Below are calculated mean nearest-neighbour distance and minimum optical phonon frequency for 14 crystals of three elements. The values come from MACE-MPA-0 calculations run in MACE 0.3.16. Unlike the other columns, the mean atomic mass does not come from the calculations but from the formula.

| crystal | mean nearest-neighbour distance (Å) | min. optical phonon at Γ (cm⁻¹) | mean atomic mass (u) |
|---|---|---|---|
| Ga5InN6 (R3) | 1.975 | 122.42 | 45.62 |
| HfNbO4 (I4_1/a) | 2.020 | 34.27 | 55.90 |
| SrLi4N2 (I4_1/amd) | 2.061 | 61.27 | 20.48 |
| Ca2Bi2O5 (P2_1/c) | 2.175 | -104.30 | 64.23 |
| NaScO2 (R-3m) | 2.231 | 154.73 | 24.99 |
| V3FeSi4 (R3) | 2.386 | 121.22 | 40.13 |
| LuAlS3 (C2/m) | 2.438 | 22.86 | 59.63 |
| Co8RhRu (P3m1) | 2.496 | 46.54 | 67.54 |
| Ca3GeO (Pm-3m) | 2.589 | 104.80 | 41.77 |
| GeSn8C (Imm2) | 2.630 | 17.37 | 103.43 |
| HgCdSe2 (P3m1) | 2.707 | 28.63 | 117.74 |
| CaAg4Sb2 (R-3m) | 2.902 | 41.79 | 102.15 |
| EuZnTe2 (R-3m) | 3.033 | -33.79 | 118.13 |
| K3BrCl2 (P-6m2) | 3.246 | 53.11 | 44.68 |

Mean atomic mass and minimum optical phonon frequency mostly move in opposite directions in this set. HgCdSe2 has a higher mean atomic mass than Ca2Bi2O5, 117.74 u against 64.23 u, but a higher minimum optical phonon frequency, 28.63 cm⁻¹ against -104.30 cm⁻¹. This runs against the trend. Likewise, Ga5InN6 has a higher mean atomic mass than SrLi4N2 (45.62 u vs. 20.48 u) but the higher minimum optical phonon frequency of the two (122.42 cm⁻¹ vs. 61.27 cm⁻¹). In the table, Ca2Bi2O5 has the lowest minimum optical phonon frequency, -104.30 cm⁻¹, and NaScO2 the highest, 154.73 cm⁻¹. Phonon table: negative frequencies are imaginary and show that the structure is not stable in this form.